### Calculated formation energy, density and volume per atom of crystals of space group P4/mmm that contain sulfur

The table lists the formation energy, density and volume per atom of 16 crystals of space group P4/mmm that contain sulfur, calculated with SevenNet-l3i5 in SevenNet. Unlike the other columns, the mean atomic mass needs no calculation beyond the formula. Some of these crystals exist only on paper. Calculations of this kind cannot tell which ones can be made.

| crystal | formation energy (eV/atom) | density (g/cm³) | volume per atom (Å³) | mean atomic mass (u) |
|---|---|---|---|---|
| Na4SeS | −1.0818 | 2.23 | 25.238 | 33.8 |
| Mg3ZnS4 | −1.1840 | 3.13 | 17.650 | 33.3 |
| Mg2SeS | −1.2937 | 3.42 | 19.399 | 39.9 |
| CaZr2SnS6 | −1.1095 | 3.58 | 24.734 | 53.4 |
| Ca2ZnCdS4 | −1.2706 | 3.75 | 21.354 | 48.3 |
| LaAlGa2S6 | −0.5256 | 3.89 | 21.225 | 49.8 |
| Mg2ZnCdS4 | −0.9315 | 3.97 | 18.563 | 44.3 |
| BaSn2PbS6 | −0.5590 | 4.98 | 25.802 | 77.4 |
| Ge2TeS | −0.0618 | 5.28 | 23.957 | 76.2 |
| Sn4Se3S | −0.4207 | 5.70 | 27.076 | 93.0 |
| Sn2TeS | −0.2754 | 5.72 | 28.821 | 99.3 |
| Zn4Se3S | −0.4240 | 5.87 | 18.774 | 66.3 |
| Cd2TeS | −0.3344 | 6.39 | 24.991 | 96.1 |
| Pb2TeS | −0.4017 | 7.56 | 31.520 | 143.5 |
| Hg2TeS | 0.0532 | 9.06 | 25.707 | 140.2 |
| Hg4Te2SeS | 0.0077 | 9.18 | 26.437 | 146.1 |

The highest formation energy in the table belongs to Hg2TeS (0.0532 eV/atom), the lowest to Mg2SeS (−1.2937 eV/atom). As a rule, a higher formation energy goes with a higher density, though not in every case.

Compare Na4SeS with Ca2ZnCdS4: formation energy −1.0818 eV/atom against −1.2706 eV/atom, density 2.23 g/cm³ against 3.75 g/cm³. The formation energy of Na4SeS is higher, yet its density is lower. Replacing one element by the next one down its group lowers the formation energy each time: Ge2TeS −0.0618 eV/atom, Sn2TeS −0.2754 eV/atom, Pb2TeS −0.4017 eV/atom.